Table of defect formation energy and outward shift of the neighbours for point defects in crystals that contain silicon

The table below lists defect formation energy and outward shift of the neighbours for 7 point defects in crystals that contain silicon. All values were calculated at the SevenNet-0 level with SevenNet.

```
crystal	crystal structure	defect	defect formation energy (eV)	mean outward shift of neighbours (Å)
ZnSiO3	R32	O vacancy (2-fold site), cell of 39 atoms	5.19	0.31
Si5Ge2SnC4	P3m1	Si vacancy (site 3 of 5), cell of 35 atoms	-0.20	0.18
TiSi3O8	C2/m	Ti-on-Si antisite (site 2 of 2), cell of 36 atoms	-1.18	0.12
SrSi2	I4_1/amd	Sr vacancy, cell of 29 atoms	2.19	0.00
Si2SnC3	Imm2	C-on-Si antisite, cell of 30 atoms	4.06	-0.26
SiSn	R-3m	Sn vacancy (next to 3 Si and 1 Sn), cell of 31 atoms	2.39	-0.27
Hf4Si2GeSnO16	P-4m2	O vacancy (site 3 of 4), cell of 23 atoms	3.48	-0.48
```

No clear dependence of the outward shift of the neighbours on the defect formation energy can be read from the table. The O vacancy in ZnSiO3 has the largest outward shift of the neighbours in this set (0.31 Å). The smallest value is that of the O vacancy in Hf4Si2GeSnO16 (−0.48 Å). Only neutral defects are considered. Atoms are exchanged with the pure elements.